# Calculated values of defect formation energy and outward shift of the neighbours for point defects in crystals that contain oxygen

Using PET-OMat-S+D3(BJ) in UPET 0.3.1, we calculated the defect formation energy and outward shift of the neighbours of 11 point defects in crystals that contain oxygen, which the table below summarizes.

<table>
<tr><th>crystal</th><th>crystal structure</th><th>defect</th><th>defect formation energy (eV)</th><th>mean outward shift of neighbours (Å)</th></tr>
<tr><td>HfSiGe2Sn4O16</td><td>Fmmm</td><td>Si-on-Sn antisite (site 2 of 2), cell of 24 atoms</td><td>−2.279</td><td>−0.175</td></tr>
<tr><td>Sc3BiO6</td><td>R3</td><td>Sc-on-Bi antisite, cell of 40 atoms</td><td>−5.578</td><td>−0.171</td></tr>
<tr><td>TiO2</td><td>Fd-3m</td><td>O vacancy, cell of 23 atoms</td><td>1.655</td><td>−0.112</td></tr>
<tr><td>Rh2O3</td><td>R-3c</td><td>O vacancy, cell of 39 atoms</td><td>1.752</td><td>−0.099</td></tr>
<tr><td>SiGeSn2O8</td><td>P2/m</td><td>Si-on-Ge antisite, cell of 48 atoms</td><td>−2.519</td><td>−0.086</td></tr>
<tr><td>AlGaO3</td><td>R3c</td><td>Al-on-Ga antisite, cell of 40 atoms</td><td>−2.950</td><td>−0.059</td></tr>
<tr><td>ZrO2</td><td>P4_2/nmc</td><td>O vacancy, cell of 23 atoms</td><td>0.795</td><td>−0.056</td></tr>
<tr><td>Ge2CO2</td><td>I-4m2</td><td>Ge vacancy, cell of 24 atoms</td><td>7.767</td><td>0.023</td></tr>
<tr><td>MgO</td><td>rock salt</td><td>Mg vacancy, cell of 31 atoms</td><td>8.857</td><td>0.088</td></tr>
<tr><td>Li7NbO6</td><td>R3</td><td>Li vacancy (site 3 of 3), cell of 27 atoms</td><td>4.296</td><td>0.102</td></tr>
<tr><td>Mg3ZnO4</td><td>C2/m</td><td>Mg vacancy (site 1 of 2), cell of 31 atoms</td><td>7.838</td><td>0.140</td></tr>
</table>

The Mg vacancy in Mg3ZnO4 has the largest outward shift of the neighbours in the table, and the Si-on-Sn antisite in HfSiGe2Sn4O16 has the smallest outward shift of the neighbours. The outward shift of the neighbours mostly increases together with the defect formation energy. Compared with the Al-on-Ga antisite in AlGaO3, the O vacancy in TiO2 has a higher defect formation energy (1.655 eV against −2.950 eV) but a smaller outward shift of the neighbours (−0.112 Å against −0.059 Å), contrary to the trend. The defects carry no charge, and their energies assume exchange of atoms with the pure elements.